Computed density and mean nearest-neighbour distance, crystals of three elements

This table holds density and mean nearest-neighbour distance of 8 crystals of three elements, all worked out by calculation in GPAW with LDA.

| crystal | structure | density (g/cm³) | mean nearest-neighbour distance (Å) |
|---|---|---|---|
| AlTlSe2 | I4/mcm | 6.69 | 2.5853 |
| MgZnSe2 | P-6m2 | 4.60 | 2.4811 |
| SiGe5Sn2 | P3m1 | 5.30 | 2.4684 |
| InTlCo4 | P-6m2 | 11.62 | 2.4606 |
| Al3CoAu | P3m1 | 7.60 | 2.4440 |
| AlCuPt | half-Heusler | 10.57 | 2.4427 |
| Na3InO2 | Pmmm | 3.69 | 2.2180 |
| LuBO3 | R-3c | 7.14 | 1.5398 |

Of the crystals listed, AlTlSe2 has the largest mean nearest-neighbour distance (2.5853 Å). The smallest belongs to LuBO3 (1.5398 Å). There is no clear relation between the mean nearest-neighbour distance and the density in this table. SiGe5Sn2 (2.4684 Å) and InTlCo4 (2.4606 Å) are close in mean nearest-neighbour distance, yet their density values, 5.30 g/cm³ and 11.62 g/cm³, differ clearly.